### Table of longitudinal speed of sound, volume per atom and shear modulus for crystals that contain aluminium

For 8 crystals that contain aluminium, I calculated the longitudinal speed of sound, volume per atom and shear modulus with PBEsol in the unnamed code. The results are in the table below.

\begin{tabular}{lrrrr}
\hline
crystal & structure & longitudinal speed of sound (km/s) & volume per atom (Å³) & shear modulus (GPa) \\
\hline
Sc3AlN4 & Pmmm & 10.10 & 10.5 & 164 \\
ThAl8Ni4 & I4/mmm & 6.46 & 14.5 & 87 \\
AlGaInAsP2 & Cm & 5.45 & 22.7 & 39 \\
Al3NiCuRu & P3m1 & 6.01 & 12.6 & 51 \\
Sc2AlIn2N5 & R-3m & 7.66 & 11.1 & 119 \\
AlN & P6\_3/mmc & 10.41 & 9.8 & 123 \\
Al4SbAs2P & Cm & 5.76 & 23.7 & 38 \\
Al2CuAgS4 & I-42m & 5.62 & 19.3 & 27 \\
\hline
\end{tabular}

In the table, Al4SbAs2P has the largest volume per atom and AlN the smallest volume per atom, with values of 23.7 Å³ and 9.8 Å³ respectively. Crystals with a higher longitudinal speed of sound tend, on the whole, to have a smaller volume per atom. This does not hold for ThAl8Ni4 and Al3NiCuRu. The longitudinal speed of sound of ThAl8Ni4 is higher, at 6.46 km/s against 6.01 km/s, but its volume per atom is larger, at 14.5 Å³ against 12.6 Å³. Of the crystals in the table, 3 contain nitrogen. Their mean volume per atom is 10.5 Å³, while that of the others is 18.6 Å³.